### Table of longitudinal speed of sound, transverse speed of sound, elastic constant C11 and elastic constant C44 for crystals of space group P-3m1

The following data cover 13 crystals of space group P-3m1. For each, the table gives the longitudinal speed of sound, transverse speed of sound, elastic constant C11 and elastic constant C44, calculated with MACE-MPA-0 in MACE 0.3.16.

| crystal | longitudinal speed of sound (km/s) | transverse speed of sound (km/s) | C11 (GPa) | C44 (GPa) |
|---|---|---|---|---|
| CsKI2 | 2.24 | 1.3 | 14.25 | 6 |
| AlAu2BiO4 | 3.86 | 1.6 | 121.90 | 23 |
| MnFe5 | 4.12 | 2.7 | 196.64 | 55 |
| Hf4Ru2BN | 4.13 | 2.1 | 199.94 | 50 |
| YGa2N3 | 5.73 | 2.4 | 256.61 | 54 |
| ScIn3O6 | 6.02 | 2.9 | 229.93 | 61 |
| Y2InN3 | 6.43 | 3.6 | 284.88 | 76 |
| Co2RuSi6 | 6.48 | 2.6 | 229.76 | 47 |
| LuScGa2O6 | 6.51 | 3.5 | 253.00 | 113 |
| Ba3HfTi2O9 | 6.63 | 3.8 | 300.85 | 95 |
| Ti2Co3Si4 | 6.68 | 3.2 | 221.76 | 59 |
| Zr2GeO6 | 7.25 | 3.5 | 313.81 | 160 |
| Zr2VN3 | 7.50 | 4.1 | 393.39 | 118 |

Among these crystals the transverse speed of sound is highest for Zr2VN3 and lowest for CsKI2, with values of 4.1 km/s and 1.3 km/s. As a rule, crystals with a higher elastic constant C44 also have a higher transverse speed of sound, though the tendency is not strict. One exception is Zr2GeO6. Its elastic constant C44 is higher than that of Ba3HfTi2O9 (160 GPa against 95 GPa), yet its transverse speed of sound is lower (3.5 km/s against 3.8 km/s).